Listed below are 14 point defects in crystals that contain aluminium and their defect formation energy, outward shift of the neighbours, maximum shift of a host atom and maximum gap near the Fermi level, each computed in VASP 6.6.1 with LDA.

| crystal | crystal structure | defect | defect formation energy (eV) | mean outward shift of neighbours (Å) | max. shift of a host atom (Å) | max. gap near the Fermi level (eV) |
|---|---|---|---|---|---|---|
| GaAlSb2 | Cm | Al-on-Ga antisite (site 1 of 3), cell of 36 atoms | -0.053 | 0.02 | 0.02 | 0.3 |
| Al3GaO6 | R3 | Al-on-Ga antisite, cell of 40 atoms | -3.084 | -0.05 | 0.06 | 5.3 |
| ScAlN2 | R-3m | Al-on-Sc antisite, +2% biaxial strain in the (0001) plane, cell of 32 atoms | 1.908 | -0.07 | 0.08 | 0.6 |
| ScAl5N6 | R3 | N vacancy (site 1 of 4), cell of 23 atoms | 6.258 | -0.03 | 0.09 | 2.7 |
| TaAlSi2O8 | I-4m2 | Al-on-Si antisite (site 2 of 2), cell of 24 atoms | 2.807 | 0.09 | 0.10 | 4.4 |
| ZnAl2O4 | spinel | Al-on-Zn antisite, cell of 28 atoms | -0.241 | -0.11 | 0.12 | 4.2 |
| Zn2Al3GaO8 | Cm | Zn vacancy (site 2 of 2), cell of 27 atoms | 6.177 | 0.09 | 0.12 | 2.7 |
| AlGa2In2N5 | R3m | Al-on-In antisite (site 2 of 2), cell of 40 atoms | -2.756 | -0.13 | 0.14 | 0.9 |
| InAlN2 | I-42d | Al-on-In antisite, cell of 32 atoms | -2.582 | -0.19 | 0.19 | 1.7 |
| Sc7AlN8 | Cmmm | Sc vacancy (site 2 of 3), cell of 31 atoms | 9.853 | 0.13 | 0.19 | 0.3 |
| ScAlO3 | R-3 | Sc vacancy, cell of 39 atoms | 13.377 | 0.13 | 0.21 | 4.4 |
| AlAs | wurtzite | Al vacancy, cell of 47 atoms | 3.287 | -0.27 | 0.31 | 1.4 |
| AlGaO3 | C2/m | O vacancy (next to 3 Al and 1 Ga), cell of 29 atoms | 5.957 | -0.02 | 0.37 | 2.6 |
| AlBAs2 | R3m | As vacancy (next to 1 Al and 3 B), cell of 27 atoms | 3.824 | 0.13 | 0.64 | 0.6 |

Of the crystals listed, the Sc vacancy in ScAlO3 has the highest defect formation energy, 13.377 eV, and the Al-on-Ga antisite in Al3GaO6 has the lowest defect formation energy, -3.084 eV. A broad positive relation between defect formation energy and outward shift of the neighbours is observed: a higher defect formation energy mostly goes with a larger outward shift of the neighbours. This does not hold for the Al vacancy in AlAs compared with the Al-on-Ga antisite in Al3GaO6. With a higher defect formation energy, 3.287 eV versus -3.084 eV, the Al vacancy in AlAs nonetheless has a smaller outward shift of the neighbours, -0.27 Å versus -0.05 Å.